Table of elastic constant C11, elastic constant C12, elastic constant C44 and Poisson's ratio for crystals with the rock-salt structure

Below you find the elastic constant C11, elastic constant C12, elastic constant C44 and Poisson's ratio of 6 crystals with the rock-salt structure. None of these values were measured. They were calculated with r2SCAN+D3(BJ) in VASP.

```
crystal  C11 (GPa)  C12 (GPa)  C44 (GPa)  Poisson's ratio
SrTe         88.49       10.4         16             0.24
SrSe        110.71       14.7         23             0.23
SrS         127.13       18.1         27             0.23
SrO         194.04       47.6         55             0.24
CaO         246.89       57.5         79             0.22
MgO         338.79       95.0        161             0.18
```

The elastic constant C12 and the Poisson's ratio tend to move in opposite directions. Where the elastic constant C12 is higher, the Poisson's ratio is usually lower. A few crystals may not follow this. The trend has exceptions, and SrO and SrSe are one example. SrO has a higher elastic constant C12 than SrSe (47.6 GPa versus 14.7 GPa). Still, the Poisson's ratio of SrO is higher (0.24 versus 0.23). Some crystals contain oxygen. There are 3 of them. On average, their Poisson's ratio is 0.21. For the others, the average is 0.23.